**Computed maximum atomic spin moments for crystals with the rock-salt structure**

We calculated the maximum atomic spin moments of 7 crystals with the rock-salt structure using WC as implemented in PySCF 2.15.1, and the results are collected in the following table. Prior to these calculations, all structures were relaxed with PBEsol. The mean atomic mass is not a calculated result but follows directly from the chemical formula.

```
crystal  max. spin moment of an atom (μB)  mean atomic mass (u)
FeO                                  3.75                  35.9
NiO                                  1.46                  37.3
HoN                                  3.98                  89.5
ErAs                                 2.71                 121.1
GdSb                                 7.06                 139.5
EuTe                                 7.03                 139.8
GdBi                                 7.05                 183.1
```

The maximum atomic spin moment ranges from 1.46 μB for NiO to 7.06 μB for GdSb. A higher mean atomic mass is mostly found in crystals whose maximum atomic spin moment is also larger. For FeO and NiO the tendency does not hold. With 3.75 μB, the maximum atomic spin moment of FeO is larger than the 1.46 μB of NiO, yet its mean atomic mass, 35.9 u, is lower than 37.3 u.